For each of 11 films that contain arsenic, the table gives the mean nearest-neighbour distance, electron affinity, band gap and ionisation energy as calculated with PBEsol in the unnamed plane-wave code.

```
crystal            crystal structure    film  mean nearest-neighbour distance (Å)  electron affinity (eV)  band gap (eV)  ionisation energy (eV)
Ba2ZnAsN(010)                 P2_1/m   8.3 Å                                 2.23                     2.1          0.787                     2.9
ZnInAsSe(11-20)                  R3m   4.2 Å                                 2.44                     3.5          1.849                     5.4
Si3As3N(0001)                 P6_3/m   3.8 Å                                 2.06                     3.7          2.096                     5.8
Ga3AlAs4(11-20)                  R3m   4.0 Å                                 2.39                     3.7          1.593                     5.3
AlInSbAs(11-20)                 P3m1  13.0 Å                                 2.54                     4.1          0.780                     4.9
ZnAl4As4Se(11-20)                R3m   8.0 Å                                 2.41                     4.2          1.178                     5.4
Al2GaAs3(11-20)                 P3m1   8.0 Å                                 2.43                     4.3          1.005                     5.3
In2BAs3(100)                    Imm2   7.8 Å                                 2.25                     4.3          0.487                     4.8
In2AsN(11-20)                   P3m1   5.8 Å                                 2.24                     4.6          0.352                     5.0
AlAs(110)                zinc blende   6.0 Å                                 2.44                     5.1          0.231                     5.4
Al4GaAsP4(11-20)                 R3m   5.8 Å                                 2.35                     5.2          0.332                     5.5
```

Of the crystals listed, Si3As3N(0001) has the largest band gap (2.096 eV) and AlAs(110) the smallest (0.231 eV). A larger electron affinity mostly goes with a smaller band gap in these crystals. Counter to this, Si3As3N(0001) combines a larger electron affinity than Ba2ZnAsN(010) (3.7 eV against 2.1 eV) with a larger band gap (2.096 eV against 0.787 eV). Comparison of Al2GaAs3(11-20) with AlInSbAs(11-20) gives a further exception. For electron affinity, Al2GaAs3(11-20) gives 4.3 eV and AlInSbAs(11-20) gives 4.1 eV, so Al2GaAs3(11-20) has the larger electron affinity. For band gap, Al2GaAs3(11-20) gives 1.005 eV and AlInSbAs(11-20) gives 0.780 eV, so the band gap of Al2GaAs3(11-20) is larger.